The following table summarises density and mean nearest-neighbour distance for 11 crystals of space group Immm that contain silicon. The values were computed in UPET at the PET-OMAD-S level. Mean atomic masses were determined from the formulae and are not outputs of the calculations.

```json
[
  {"crystal": "Ta2SiGe", "density (g/cm³)": 12.1, "mean nearest-neighbour distance (Å)": 2.58, "mean atomic mass (u)": 115.65},
  {"crystal": "W2MoSi6", "density (g/cm³)": 8.7, "mean nearest-neighbour distance (Å)": 2.59, "mean atomic mass (u)": 70.24},
  {"crystal": "VW2Si6", "density (g/cm³)": 8.3, "mean nearest-neighbour distance (Å)": 2.56, "mean atomic mass (u)": 65.24},
  {"crystal": "Hf3SiO8", "density (g/cm³)": 8.6, "mean nearest-neighbour distance (Å)": 1.91, "mean atomic mass (u)": 57.63},
  {"crystal": "Mg6SiSn2", "density (g/cm³)": 3.2, "mean nearest-neighbour distance (Å)": 2.79, "mean atomic mass (u)": 45.70},
  {"crystal": "NbV3SiC3", "density (g/cm³)": 5.9, "mean nearest-neighbour distance (Å)": 2.09, "mean atomic mass (u)": 38.73},
  {"crystal": "Co2NiSi6", "density (g/cm³)": 5.1, "mean nearest-neighbour distance (Å)": 2.30, "mean atomic mass (u)": 38.34},
  {"crystal": "WSi3O8", "density (g/cm³)": 6.2, "mean nearest-neighbour distance (Å)": 1.80, "mean atomic mass (u)": 33.01},
  {"crystal": "HfSi3O8", "density (g/cm³)": 6.0, "mean nearest-neighbour distance (Å)": 1.81, "mean atomic mass (u)": 32.56},
  {"crystal": "SiGe3O8", "density (g/cm³)": 5.7, "mean nearest-neighbour distance (Å)": 1.83, "mean atomic mass (u)": 31.16},
  {"crystal": "Si3SnO8", "density (g/cm³)": 5.1, "mean nearest-neighbour distance (Å)": 1.80, "mean atomic mass (u)": 27.58}
]
```

For Ta2SiGe, a density of 12.1 g/cm³ is obtained, the highest in the table. The lowest, 3.2 g/cm³, is obtained for Mg6SiSn2. On the whole, the mean atomic mass is higher where the density is higher, although the tendency is not strict. One departure from this is found for HfSi3O8 compared with Mg6SiSn2. The density is higher for HfSi3O8 (6.0 g/cm³ against 3.2 g/cm³), but the mean atomic mass is lower (32.56 u against 45.70 u). The lower density of Mg6SiSn2 compared with HfSi3O8 is explained by its larger volume per atom, 24.0 Å³ against 9.0 Å³. The higher mean atomic mass of Mg6SiSn2 is outweighed by this, as density is mean atomic mass over volume per atom.